For 7 point defects in crystals that contain oxygen I have computed the maximum atomic spin moment, gap between filled and empty levels and change in volume per atom with r2SCANh, using the unnamed code. The results are collected in the table below.

| crystal | crystal structure | defect | max. spin moment of an atom (μB) | gap between filled and empty levels (eV) | change in volume (%) |
|---|---|---|---|---|---|
| SrTiO3 | I4/mcm | Ba-doped, cell of 40 atoms | 0.34 | 0.57 | 6.845 |
| ZnAg2SiO4 | Pc | Au-doped, cell of 32 atoms | 0.30 | 0.91 | 1.633 |
| LiLa2FeO6 | R-3 | Ir-doped, cell of 40 atoms | 2.62 | 0.97 | 2.185 |
| Ca2SnO4 | Pbam | Au-doped, cell of 28 atoms | 0.35 | 1.43 | 0.143 |
| HfO2 | P4_2/nmc | Re-doped, cell of 48 atoms | 0.59 | 1.58 | -0.942 |
| SiO2 | I-42d | 12.5% Fe | 3.19 | 1.87 | 0.538 |
| GeNi2O4 | spinel | H-doped, cell of 28 atoms | 1.73 | 2.07 | 0.453 |

There is a tendency, though not a strict one, for the gap between filled and empty levels to increase with the maximum atomic spin moment. A counterexample: Ir-doped LiLa2FeO6 (maximum atomic spin moment 2.62 μB, gap between filled and empty levels 0.97 eV) and Re-doped HfO2 (maximum atomic spin moment 0.59 μB, gap between filled and empty levels 1.58 eV). The maximum atomic spin moment of Ir-doped LiLa2FeO6 is larger, yet its gap between filled and empty levels is smaller. The largest maximum atomic spin moment in the table belongs to SiO2 with 12.5% Fe and the smallest to Au-doped ZnAg2SiO4.